### Results for point defects in crystals that contain silicon: defect formation energy and density of states near the Fermi level

The table below lists the defect formation energy and density of states near the Fermi level of 7 point defects in crystals that contain silicon, calculated with PBEsol in VASP 6.6.1.

| crystal | crystal structure | defect | defect formation energy (eV) | DOS within 0.4 eV of the Fermi level (states/eV per atom) |
|---|---|---|---|---|
| CoNi3Si8 | Pmmm | Ni interstitial, cell of 25 atoms | 0.6 | 0.24 |
| ZrTaIr2Si2 | Pmn2_1 | Zr-on-Si antisite (next to 4 Ir, 2 Ta and 3 Zr), cell of 24 atoms | 4.0 | 0.53 |
| PdPt3Si4 | Pm | Pd vacancy, cell of 31 atoms | 1.8 | 0.25 |
| TiSi | Cmmm | Si vacancy, +0.8% biaxial strain in the (010) plane, cell of 31 atoms | 2.2 | 0.67 |
| SiGe4Sn | P3m1 | Sn-on-Ge antisite (next to 3 Ge and 1 Sn), cell of 24 atoms | 0.1 | 0.08 |
| ZrTiCoSi2 | I-4m2 | Co vacancy, cell of 24 atoms | 1.8 | 0.87 |
| Co3NiSi4 | R3 | Si vacancy (next to 6 Co, 1 Ni and 6 Si), cell of 31 atoms | 1.8 | 0.36 |

There is a general tendency for the defect formation energy to be higher in crystals whose density of states near the Fermi level is higher, with some departures. This does not hold for the Co vacancy in ZrTiCoSi2 and the Zr-on-Si antisite in ZrTaIr2Si2. Although the density of states near the Fermi level of the Co vacancy in ZrTiCoSi2 is higher (0.87 states/eV per atom compared with 0.53 states/eV per atom), its defect formation energy is lower (1.8 eV compared with 4.0 eV). At the upper end of the density of states near the Fermi level values is the Co vacancy in ZrTiCoSi2 with 0.87 states/eV per atom. At the lower end is the Sn-on-Ge antisite in SiGe4Sn with 0.08 states/eV per atom.